**Calculated band gap and effective electron mass of crystals that contain tin**

For 6 crystals that contain tin, the band gap and effective electron mass were calculated with rev-vdW-DF2 in VASP 6.6.1. The results follow. The geometries come from an earlier relaxation with HSE06. The mean atomic mass is not a computed result. It follows from the chemical formula.

| crystal | structure | band gap (eV) | electron mass (mₑ) | mean atomic mass (u) |
|---|---|---|---|---|
| Ge3Sn3N8 | Imm2 | 0.70 | 0.1 | 49 |
| SiGe2Sn3N8 | Cm | 0.88 | 0.2 | 46 |
| Si2GeSn3N8 | Cm | 1.30 | 0.3 | 43 |
| Si3Sn3N8 | Imm2 | 1.65 | 0.3 | 39 |
| Zn2GeSnO6 | R3 | 1.98 | 0.2 | 42 |
| Zn2SiSnO6 | R3 | 2.50 | 0.3 | 37 |

Crystals with a higher mean atomic mass tend to have a smaller band gap. Compare Zn2GeSnO6 and Si3Sn3N8. The mean atomic mass is higher for Zn2GeSnO6 (42 u) than for Si3Sn3N8 (39 u), while the band gap is larger for Zn2GeSnO6 (1.98 eV) than for Si3Sn3N8 (1.65 eV). The band gap ranges from 0.70 eV for Ge3Sn3N8 to 2.50 eV for Zn2SiSnO6. Some of these crystals exist only on paper. Calculations of this kind do not show which of them can be made.